Crystals of space group Fm-3m that contain oxygen: minimum optical phonon frequency, density and lattice parameter a

The table lists minimum optical phonon frequency, density and lattice parameter a for 10 crystals of space group Fm-3m that contain oxygen, calculated with PBE in VASP.

| crystal | min. optical phonon at Γ (cm⁻¹) | density (g/cm³) | a (Å) |
|---|---|---|---|
| Ca2SbPO6 | -203.8 | 4.5 | 7.865 |
| K2NbSbO6 | 146.2 | 5.0 | 8.039 |
| AlPb2BiO6 | -156.7 | 9.4 | 8.093 |
| Ba2ZnSeO6 | 102.4 | 6.4 | 8.099 |
| LiLaSn2O6 | -245.5 | 5.9 | 8.124 |
| Rb2TaNbO6 | -220.6 | 6.7 | 8.139 |
| NaLaSn2O6 | -239.4 | 6.1 | 8.146 |
| Ca2ZrSnO6 | -225.3 | 4.7 | 8.197 |
| KLaSn2O6 | -231.2 | 6.2 | 8.199 |
| Ca2ZrPbO6 | -233.6 | 5.4 | 8.368 |

A lower minimum optical phonon frequency is mostly found in crystals whose lattice parameter a is larger. An exception: Ca2ZrSnO6 has a larger lattice parameter a than LiLaSn2O6 (8.197 Å against 8.124 Å), while its minimum optical phonon frequency is higher (-225.3 cm⁻¹ against -245.5 cm⁻¹). The 4 crystals that contain tin have a mean minimum optical phonon frequency of -235.3 cm⁻¹, the others one of -94.3 cm⁻¹. Imaginary phonon frequencies appear in the table with a minus sign. Their presence means the structure cannot be stable in this form.